For this sheet I ran PBE calculations in CP2K 2026.2 on 10 elemental crystals. The table gives the resulting Debye temperature, Poisson's ratio, density and Young's modulus.

| crystal | elastic Debye temperature (K) | Poisson's ratio | density (g/cm³) | Young's modulus (GPa) |
|---|---|---|---|---|
| C (diamond) | 2223 | 0.067 | 3.492 | 1116.40 |
| Re (hcp) | 395 | 0.295 | 20.852 | 461.53 |
| Tc (fcc) | 478 | 0.303 | 11.091 | 357.55 |
| Tc (hcp) | 478 | 0.299 | 11.112 | 356.40 |
| Hf (P6/mmm) | 256 | 0.253 | 13.274 | 158.41 |
| Hf (fcc) | 225 | 0.295 | 13.118 | 124.03 |
| Ge (R-3) | 313 | 0.216 | 5.531 | 94.71 |
| Zr (fcc) | 264 | 0.336 | 6.527 | 88.44 |
| Sc (P6/mmm) | 342 | 0.284 | 3.046 | 70.14 |
| Ba (bcc) | 105 | 0.231 | 3.591 | 14.18 |

In most cases, the crystal with the higher Debye temperature also has the higher Young's modulus. The tendency does not hold for Sc and Hf (P6/mmm): although the Debye temperature of Sc (342 K) is higher than that of Hf (P6/mmm) (256 K), the Young's modulus of Sc (70.14 GPa) is lower than that of Hf (P6/mmm) (158.41 GPa).

Likewise, Zr has a higher Debye temperature than Hf (fcc) (264 K against 225 K), but I find its Young's modulus to be lower: 88.44 GPa against 124.03 GPa. I find the highest Debye temperature for C (2223 K) and the lowest for Ba (105 K).

PBE usually gives volumes slightly larger than measured, and so densities slightly too low.